### Mean nearest-neighbour distance and density of crystals with the cubic Laves structure that contain iridium

Calculated values of mean nearest-neighbour distance and density are reported here for 6 crystals with the cubic Laves structure that contain iridium. They were obtained with the unnamed code at the r2SCAN level. The mean atomic mass is fixed by the chemical formula and is therefore not a result of the calculations.

| crystal | mean nearest-neighbour distance (Å) | mean atomic mass (u) | density (g/cm³) |
|---|---|---|---|
| Ir2W | 2.680 | 189 | 20.501 |
| LaIr2 | 2.880 | 174 | 15.219 |
| YIr2 | 2.819 | 158 | 14.676 |
| ScIr2 | 2.751 | 143 | 14.314 |
| SrIr2 | 2.878 | 157 | 13.754 |
| CaIr2 | 2.814 | 142 | 13.225 |

The values of mean nearest-neighbour distance span the interval between 2.680 Å, for Ir2W, and 2.880 Å, for LaIr2. For the crystals considered here, knowing the mean nearest-neighbour distance gives little indication of the density. Replacing one element by the one below it in the same group raises the mean nearest-neighbour distance at every step: ScIr2 2.751 Å, YIr2 2.819 Å, LaIr2 2.880 Å.